Below are 9 crystals of space group P4/mmm with their formation energy and volume per atom, as calculated using SevenNet with SevenNet-0.

| crystal | formation energy (eV/atom) | volume per atom (Å³) |
|---|---|---|
| ZrTiCN | -1.26 | 11.505 |
| Ba2TiNbO6 | -2.97 | 13.794 |
| Mn6AlSnC2 | -0.16 | 11.405 |
| Ti2Ta2NbRu5 | -0.51 | 15.550 |
| BaTi3O6 | -2.70 | 12.106 |
| In6Pd | -0.17 | 25.608 |
| Ba2HfNbO6 | -3.08 | 14.603 |
| CaSn2PbO6 | -1.76 | 13.710 |
| Ba2ZrNbO6 | -3.02 | 14.922 |

In this set, knowing the volume per atom of a crystal says little about its formation energy.